**A survey of density and density of states near the Fermi level in crystals of space group P4/mmm that contain ruthenium**

For 7 crystals of space group P4/mmm that contain ruthenium, we collect here the density and density of states near the Fermi level as calculated with r2SCAN+rVV10 using the unnamed plane-wave code.

| crystal | density (g/cm³) | DOS within 0.2 eV of the Fermi level (states/eV per atom) |
|---|---|---|
| Ti5Ru3 | 7.60 | 0.669 |
| Ti3Ru2Mo | 8.31 | 0.652 |
| Be2PtRu | 12.02 | 0.575 |
| Al3NiRu2 | 7.43 | 0.529 |
| Al2CoRu | 7.24 | 0.450 |
| Al4Ni3Ru | 6.62 | 0.353 |
| NiRuSi4 | 5.46 | 0.341 |

Of all entries, Ti5Ru3 shows the highest density of states near the Fermi level, 0.669 states/eV per atom, and NiRuSi4 the lowest, 0.341 states/eV per atom. Looking down the table, the crystals with a higher density of states near the Fermi level mostly show a higher density as well. Ti5Ru3 does not fit this tendency: its density of states near the Fermi level is higher than that of Be2PtRu (0.669 states/eV per atom against 0.575 states/eV per atom), yet its density is lower (7.60 g/cm³ against 12.02 g/cm³). On average, the density of states near the Fermi level comes to 0.408 states/eV per atom for the 3 crystals that contain nickel and to 0.587 states/eV per atom for the others.